This table gives calculated band gaps of 11 crystals that contain bismuth. The calculations were done with PBE in VASP. The mean atomic masses were not computed but derived from the formulas.

```
crystal    structure  band gap (eV)  mean atomic mass (u)
Au2SnBi        P-6m2          0.000                 180.4
BaCd2BiSb       P3m1          0.000                 138.6
NbBiTe5           Pm          0.551                 134.3
KLaBi         I4/mmm          0.000                 129.0
ZrInCuBi      P4/nmm          0.000                 119.6
InBiTeO2        I4mm          0.000                  96.7
Ba2TaBiO6       C2/m          2.544                  76.1
TaBiO4        I4_1/a          3.409                  75.7
BiF3        P6_3/mmc          5.113                  66.5
CsZr2BiO6     P4/mmm          1.969                  62.0
RbBiF6           R-3          2.910                  51.1
```

In general, the band gap decreases as the mean atomic mass increases, though not in every case. The trend does not always hold. NbBiTe5 has a higher mean atomic mass than InBiTeO2 (134.3 u against 96.7 u), yet its band gap is larger: 0.551 eV compared with 0.000 eV.

As is usual for PBE, the calculated band gaps are likely smaller than measured ones.